This table gives calculated birefringence, transverse speed of sound and Poisson's ratio for 11 crystals that contain germanium. The method is PBEsol, and the calculations were done in VASP.

| crystal | birefringence, extraordinary less ordinary index | transverse speed of sound (km/s) | Poisson's ratio |
|---|---|---|---|
| ScTaGe2O8 (I-4m2) | 0.13 | 3.80 | 0.32 |
| ZrHfGe2O8 (P-4m2) | 0.02 | 3.08 | 0.36 |
| K2BaGeO4 (I-4) | 0.00 | 1.37 | 0.42 |
| Nb4Co4Si3Ge (P-43m) | 0.00 | 3.93 | 0.27 |
| Si4GePbN8 (F-43m) | 0.00 | 5.05 | 0.23 |
| HfSi4GeN8 (F-43m) | 0.00 | 4.87 | 0.27 |
| Ca2HfGeO6 (Fm-3m) | 0.00 | 3.79 | 0.30 |
| Ge3C5 (P-43m) | 0.00 | 5.66 | 0.18 |
| TiNiGe (half-Heusler) | 0.00 | 3.64 | 0.26 |
| Hf2SiGeO8 (I-4) | -0.04 | 3.56 | 0.32 |
| HfGeO4 (I4_1/a) | -0.06 | 3.41 | 0.32 |

The Poisson's ratio ranges from 0.18 for Ge3C5 to 0.42 for K2BaGeO4. Crystals with a higher Poisson's ratio tend to have a lower transverse speed of sound. Not every crystal fits. ScTaGe2O8 has the higher Poisson's ratio (0.32, against 0.26 for TiNiGe) but the higher transverse speed of sound (3.80 km/s, against 3.64 km/s). Crystals that contain oxygen, 6 in all, average 0.34 in Poisson's ratio, against 0.24 for the rest.